### Elemental crystals compared by density and volume per atom

Below are 10 elemental crystals with their density and volume per atom, as calculated using the unnamed code with r2SCAN+D3(BJ)-ATM.

```
crystal  structure  density (g/cm³)  volume per atom (Å³)
C          diamond              3.5                  5.62
Cu             fcc              9.3                 11.31
Ru             hcp             12.5                 13.42
Mo             bcc             10.3                 15.53
Ti             bcc              4.7                 16.93
Ag             fcc             10.5                 17.08
Ti             fcc              4.6                 17.11
Nb             bcc              8.7                 17.80
S           P3_121              2.1                 25.28
Bi            R-3m              9.7                 35.76
```

The largest volume per atom in the table belongs to Bi (35.76 Å³), the smallest to C (5.62 Å³). No clear relation between density and volume per atom shows up in this table. Density is the mean atomic mass divided by the volume per atom. With mass in u and volume in Å³, multiplying by 1.6605 gives g/cm³.